**Computed band gap and longitudinal speed of sound for crystals of space group Pmm2**

The table lists the band gap and longitudinal speed of sound of 7 crystals of space group Pmm2, calculated with r2SCAN in GPAW. The mean atomic mass came from the formula, not from the calculations.

```json
[
  {"crystal": "ZnHgTeSe", "band gap (eV)": 0.27, "mean atomic mass (u)": 118.1, "longitudinal speed of sound (km/s)": 3.3},
  {"crystal": "ZnCdTeSe", "band gap (eV)": 1.04, "mean atomic mass (u)": 96.1, "longitudinal speed of sound (km/s)": 3.7},
  {"crystal": "ZnHgSeS", "band gap (eV)": 0.55, "mean atomic mass (u)": 94.3, "longitudinal speed of sound (km/s)": 3.7},
  {"crystal": "Zn2Hg2SeS3", "band gap (eV)": 0.76, "mean atomic mass (u)": 88.4, "longitudinal speed of sound (km/s)": 3.9},
  {"crystal": "AlGaSbAs", "band gap (eV)": 0.49, "mean atomic mass (u)": 73.3, "longitudinal speed of sound (km/s)": 4.9},
  {"crystal": "ZnCdSeS", "band gap (eV)": 1.46, "mean atomic mass (u)": 72.2, "longitudinal speed of sound (km/s)": 4.3},
  {"crystal": "AlGaSbP", "band gap (eV)": 0.60, "mean atomic mass (u)": 62.4, "longitudinal speed of sound (km/s)": 5.4}
]
```

The longitudinal speed of sound ranged from 3.3 km/s for ZnHgTeSe to 5.4 km/s for AlGaSbP. Where the longitudinal speed of sound was higher, the mean atomic mass was usually lower. This did not hold for AlGaSbAs and ZnCdSeS. AlGaSbAs had a higher longitudinal speed of sound (4.9 km/s, against 4.3 km/s for ZnCdSeS), and yet its mean atomic mass was higher: 73.3 u against 72.2 u. Across the table, the 3 crystals that contain mercury had a mean longitudinal speed of sound of 3.6 km/s, and the others one of 4.6 km/s.